Calculated volume per atom, bulk modulus and shear modulus across crystals of space group Pm that contain germanium

For 8 crystals of space group Pm that contain germanium, we calculated volume per atom, bulk modulus and shear modulus with MACE-MPA-0 as implemented in MACE, and the results are collected below.

| crystal | volume per atom (Å³) | bulk modulus (GPa) | shear modulus (GPa) |
|---|---|---|---|
| ZrSi3GeSnN8 | 12.794 | 110.1 | 42.3 |
| W2Mo2Si7Ge | 13.720 | 265.0 | 182.1 |
| CoNi2IrGe4 | 14.217 | 139.4 | 59.1 |
| PtRu3Si3Ge | 14.426 | 192.1 | 94.7 |
| CoNi2AuGe4 | 14.831 | 112.1 | 41.9 |
| NiPdIr2Ge4 | 15.493 | 147.1 | 56.5 |
| Pd4SiGe3 | 15.986 | 116.0 | 43.7 |
| Pd3PtSiGe3 | 16.125 | 123.6 | 44.2 |

The volume per atom runs from 12.794 Å³ for ZrSi3GeSnN8 up to 16.125 Å³ for Pd3PtSiGe3. Knowing the volume per atom of a crystal here tells you little about its shear modulus. Taking the 3 crystals that contain palladium on their own gives a mean volume per atom of 15.868 Å³, against 13.998 Å³ for the others.